**Values of band gap, ionisation energy and electron affinity in single layers**

For 12 single layers, the table reports the band gap, ionisation energy and electron affinity as calculated with SCAN in VASP 6.6.1. A separate method, PBE+D3(BJ), supplies the relaxed crystal structures used here.

```
crystal,band gap (eV),ionisation energy (eV),electron affinity (eV)
MnBiSbTe4,0.585,4.65,4.1
Sb4Te3Se3,0.706,5.23,4.5
As2Se3,0.954,5.37,4.4
Sb2Se3,0.975,5.35,4.4
Bi2Te2Se,1.047,5.50,4.4
WS3,1.276,6.04,4.8
ZrHf2S6,1.463,6.69,5.2
MoSe2,1.653,5.50,3.8
SnS2,1.864,7.08,5.2
InSe,1.933,6.25,4.3
BiI3,2.738,6.71,4.0
CdCl2,4.552,8.40,3.8
```

The table shows a tendency for the ionisation energy to be higher when the band gap is larger. One exception involves MoSe2 and WS3. The band gap of MoSe2 (1.653 eV) exceeds that of WS3 (1.276 eV), while its ionisation energy (5.50 eV) is lower than that of WS3 (6.04 eV). The table places CdCl2 at the top in ionisation energy with 8.40 eV and MnBiSbTe4 at the bottom with 4.65 eV.